## Calculated transverse speed of sound, Poisson's ratio and product of resistivity and mean free path of crystals of three elements

The transverse speed of sound, Poisson's ratio and product of resistivity and mean free path were calculated for 8 crystals of three elements. The method is PBEsol. The program is the unnamed code.

| crystal | structure | transverse speed of sound (km/s) | Poisson's ratio | resistivity × mean free path (×10⁻¹⁶ Ω m²) |
|---|---|---|---|---|
| HfTiAl4 | F-43m | 4.16 | 0.181 | 56.3 |
| BaAlSi | P-6m2 | 3.14 | 0.198 | 20.3 |
| LiAlSi | P4/nmm | 3.37 | 0.292 | 44.0 |
| NbRuMo2 | F-43m | 3.12 | 0.331 | 8.1 |
| CuAgSn2 | P-3m1 | 1.89 | 0.337 | 10.3 |
| TiTaW2 | Cmm2 | 2.22 | 0.349 | 6.7 |
| AlCuRu2 | I-4m2 | 2.75 | 0.360 | 8.8 |
| NbCu2Ir | P4/mmm | 2.05 | 0.388 | 7.0 |

Crystals with a larger product of resistivity and mean free path mostly have a lower Poisson's ratio. LiAlSi is an exception. Its product of resistivity and mean free path is larger than that of BaAlSi (44.0 ×10⁻¹⁶ Ω m² against 20.3 ×10⁻¹⁶ Ω m²). But its Poisson's ratio is higher: 0.292 against 0.198. Split the table into the 4 crystals that contain aluminium and the rest. The mean product of resistivity and mean free path is 32.4 ×10⁻¹⁶ Ω m² for the first group and 8.0 ×10⁻¹⁶ Ω m² for the second.